**Density, Young's modulus and formation energy of crystals of space group P4/mmm**

Here are 10 crystals of space group P4/mmm. We calculated their density, Young's modulus and formation energy with PET-OMat-S, using UPET 0.3.1. The mean atomic mass is just the formula, worked out. No calculation needed.

```
crystal     density (g/cm³)  Young's modulus (GPa)  mean atomic mass (u)  formation energy (eV/atom)
Cu2PbPN                7.67                  47.01                    76                       0.480
NiAg2Ru               10.42                 108.67                    94                       0.478
Ru6SiGe               10.57                 109.58                    88                       0.125
CsKAu2                 6.42                  15.82                   141                      −0.317
TaVP2                  7.84                 155.18                    73                      −0.439
Ru3WSi2               11.25                 323.33                    91                      −0.443
Ti2NiRu                7.51                 160.50                    64                      −0.542
ZrPdSi2                6.65                  75.76                    63                      −0.567
Al4CoPtRu2             8.77                 244.27                    71                      −0.753
ZrVN2                  6.57                 341.55                    43                      −1.320
```

Put the formation energy next to the Young's modulus. Mostly, when one goes up, the other goes down. But look at TaVP2 and ZrPdSi2. TaVP2 has the higher formation energy, −0.439 eV/atom against −0.567 eV/atom. Yet its Young's modulus is higher: 155.18 GPa against 75.76 GPa.

Same thing with NiAg2Ru and CsKAu2. Look at formation energy first. NiAg2Ru is at 0.478 eV/atom and CsKAu2 is at −0.317 eV/atom, so NiAg2Ru has the higher formation energy. Now Young's modulus. NiAg2Ru is at 108.67 GPa and CsKAu2 is at 15.82 GPa. So the Young's modulus of NiAg2Ru is higher. TaVP2 and Ru3WSi2 have nearly equal formation energies, −0.439 eV/atom and −0.443 eV/atom. Their Young's moduli differ clearly, 155.18 GPa and 323.33 GPa.